## Maximum gap near the Fermi level, outward shift of the neighbours and maximum shift of a host atom of point defects in crystals that contain titanium

This table brings together 10 point defects in crystals that contain titanium and reports their maximum gap near the Fermi level, outward shift of the neighbours and maximum shift of a host atom, which we compute with PBEsol in VASP 6.6.1.

| crystal | crystal structure | defect | max. gap near the Fermi level (eV) | mean outward shift of neighbours (Å) | max. shift of a host atom (Å) |
|---|---|---|---|---|---|
| Zr2HfTiO8 | Immm | Hf-on-Zr antisite, cell of 36 atoms | 2.553 | -0.016 | 0.02 |
| HfTi3O8 | C222 | O vacancy (site 2 of 3), cell of 35 atoms | 2.523 | 0.096 | 0.13 |
| Mg2TiGeO6 | R3 | Mg-on-Ge antisite, cell of 40 atoms | 3.257 | 0.134 | 0.17 |
| ZrHfTi2O8 | Pm | O vacancy (site 8 of 8), cell of 23 atoms | 3.012 | 0.030 | 0.19 |
| TiMnO3 | R-3 | Mn vacancy, cell of 39 atoms | 0.664 | 0.154 | 0.19 |
| TiSiO4 | F-43m | O vacancy, cell of 23 atoms | 2.513 | -0.225 | 0.30 |
| Ba2TiSnO6 | Fm-3m | O vacancy, cell of 39 atoms | 1.694 | -0.058 | 0.34 |
| TiSi2O6 | C222 | O vacancy (next to 2 Si), cell of 35 atoms | 3.670 | -0.309 | 0.35 |
| ZrTi3O8 | Pm | O vacancy (site 5 of 8), cell of 23 atoms | 2.318 | -0.041 | 0.36 |
| ZrHf2TiO8 | Pm | Hf vacancy (site 1 of 2), cell of 23 atoms | 2.663 | 0.229 | 1.35 |

Knowing the maximum shift of a host atom of a crystal here tells little about its maximum gap near the Fermi level. The Mn vacancy in TiMnO3 has the smallest maximum gap near the Fermi level of the set and the O vacancy in TiSi2O6 the largest, with 0.664 eV and 3.670 eV.